**Comparing minimum direct gap and density across crystals that contain sulfur**

The following table covers 13 crystals that contain sulfur. It shows their calculated minimum direct gap and density, obtained with PBEsol in the unnamed code.

```
crystal      structure  minimum direct gap (eV)  density (g/cm³)
FeS2              Pa-3                     0.30             5.28
PtS             P4_2/m                     0.36            11.22
SnS           GeS type                     0.79             5.65
KTlS2             R-3m                     1.02             5.14
SnS2             Fd-3m                     1.16             4.37
AgRhS2O8          C2/m                     1.22             4.48
FeS2              Pnnm                     1.23             5.11
NaRhS2O8          C2/m                     1.36             3.59
WS2       2H-MoS2 type                     1.92             8.33
ZnS        zinc blende                     2.09             4.21
ZnS           wurtzite                     2.15             4.21
K2S       antifluorite                     2.58             1.86
Al2CdS4            I-4                     2.87             3.16
```

Of all the crystals here, Al2CdS4 has the largest minimum direct gap, with 2.87 eV. The smallest minimum direct gap is found for FeS2 (Pa-3), with 0.30 eV. Most crystals with a larger minimum direct gap have a lower density. This is a tendency, not a strict rule. WS2 and SnS2 go against this tendency. WS2 has the larger minimum direct gap of the two (1.92 eV and 1.16 eV), but its density of 8.33 g/cm³ is higher than that of SnS2, which is 4.37 g/cm³.